The following 7 tin vacancies in crystals that contain oxygen were calculated with SevenNet-l3i5+D3(BJ) in SevenNet, and the table reports their defect formation energy, maximum shift of a host atom and outward shift of the neighbours.

| crystal | crystal structure | defect | defect formation energy (eV) | max. shift of a host atom (Å) | mean outward shift of neighbours (Å) |
|---|---|---|---|---|---|
| MgSnO2 | P2_1/m | Sn vacancy, cell of 31 atoms | 3.00 | 0.59 | 0.2 |
| Si2SnO6 | C2/c | Sn vacancy, cell of 35 atoms | 11.47 | 0.52 | 0.1 |
| CdSnO3 | C2/m | Sn vacancy, cell of 29 atoms | 10.04 | 0.48 | 0.2 |
| MgSn3O4 | Pmm2 | Sn vacancy (site 1 of 2), cell of 31 atoms | 2.41 | 0.33 | 0.2 |
| HfSi2SnO8 | I-4m2 | Sn vacancy, cell of 47 atoms | 11.71 | 0.20 | 0.1 |
| GeSnO4 | Cmmm | Sn vacancy, cell of 23 atoms | 11.05 | 0.15 | 0.0 |
| GeSn3O8 | Pmmm | Sn vacancy (site 2 of 3), cell of 23 atoms | 12.23 | 0.04 | 0.0 |

The defect formation energies range from 2.41 eV for the Sn vacancy in MgSn3O4 to 12.23 eV for the Sn vacancy in GeSn3O8. The outward shifts of the neighbours and defect formation energies broadly run against each other: where the outward shift of the neighbours is larger, the defect formation energy is mostly lower. A case that does not fit is the comparison of the Sn vacancy in HfSi2SnO8 (outward shift of the neighbours 0.1 Å, defect formation energy 11.71 eV) with the Sn vacancy in GeSnO4 (outward shift of the neighbours 0.0 Å, defect formation energy 11.05 eV), where the larger outward shift of the neighbours is accompanied by a higher defect formation energy. All defects considered here are neutral. Their energies are given for atoms exchanged with the pure elements.